This table holds calculated minimum direct gaps for 11 crystals that contain gallium. The method was LDA, run in CP2K 2026.2. All structures had first been relaxed with PBEsol. The mean atomic mass was worked out from the formula. The calculations did not produce it.

```
crystal,structure,mean atomic mass (u),minimum direct gap (eV)
Al2GaN3,P-3m1,28,3.734
AlGaO3,R-3c,29,2.953
Ga3InO6,R3,42,2.200
ZnGa4CdO8,F-43m,42,1.992
Al4GaInN6,P3m1,31,1.534
InGaZnO4,R3m,45,1.094
Ga2InN3,P-3m1,49,1.043
AlGa3In2P6,Cm,54,0.977
Al2GaIn3As3P3,Cm,65,0.814
ScAlGaN3,I4mm,31,0.697
GaIn3Cu4O8,P2/m,50,0.292
```

The mean atomic mass tends to fall as the minimum direct gap rises. It is mostly lower where the minimum direct gap is larger. InGaZnO4 is an exception. Its minimum direct gap is larger than that of ScAlGaN3, 1.094 eV against 0.697 eV. Yet its mean atomic mass is higher, 45 u against 31 u. Another counterexample is Ga3InO6 compared with Al4GaInN6. Ga3InO6 has the larger minimum direct gap (2.200 eV vs. 1.534 eV). Its mean atomic mass is higher (42 u vs. 31 u). Al2GaN3 has the largest minimum direct gap in the table, at 3.734 eV. GaIn3Cu4O8 has the smallest, at 0.292 eV.